### Exercise: mean nearest-neighbour distance, density of states near the Fermi level and work function across films that contain tellurium

The table below lists the calculated mean nearest-neighbour distance, density of states near the Fermi level and work function of 9 films that contain tellurium, obtained with PBEsol in the unnamed plane-wave code.

```
crystal             crystal structure                     film  mean nearest-neighbour distance (Å)  DOS within 0.2 eV of the Fermi level (states/eV per atom)  work function (eV)
YbPbTe2(001)                        –  12 Å, Pb at the surface                                 3.08                                                       2.16                3.72
Gd10Y5Au3Te12(001)                  –   9 Å, Gd at the surface                                 2.93                                                       1.76                3.16
Nb2Te3(010)                      C2/m                    5.5 Å                                 2.72                                                       0.59                4.59
Pt2TeSe(10-10)                      –   7 Å, Se at the surface                                 2.70                                                       0.64                5.21
Ti5Te2Se2(110)                   C2/m                   13.4 Å                                 2.57                                                       0.95                3.59
Ti5Te2Se3(11-20)                    –   8 Å, Te at the surface                                 2.52                                                       0.91                4.09
Mn2TeSe(11-20)                    R3m                    6.3 Å                                 2.51                                                       0.58                4.99
CoTe2(010)                       Pnnm                   15.5 Å                                 2.48                                                       0.51                4.75
V2SbTeS(010)                   P2_1/m                   11.6 Å                                 2.41                                                       0.77                4.57
```

If the rows are compared pairwise, the one with the higher density of states near the Fermi level usually has the smaller work function. Pt2TeSe(10-10) runs against this trend. Its density of states near the Fermi level is higher than that of CoTe2(010) (0.64 states/eV per atom against 0.51 states/eV per atom), yet its work function is larger (5.21 eV against 4.75 eV). Reading down the column, Pt2TeSe(10-10) has the largest work function, 5.21 eV, and Gd10Y5Au3Te12(001) the smallest, 3.16 eV.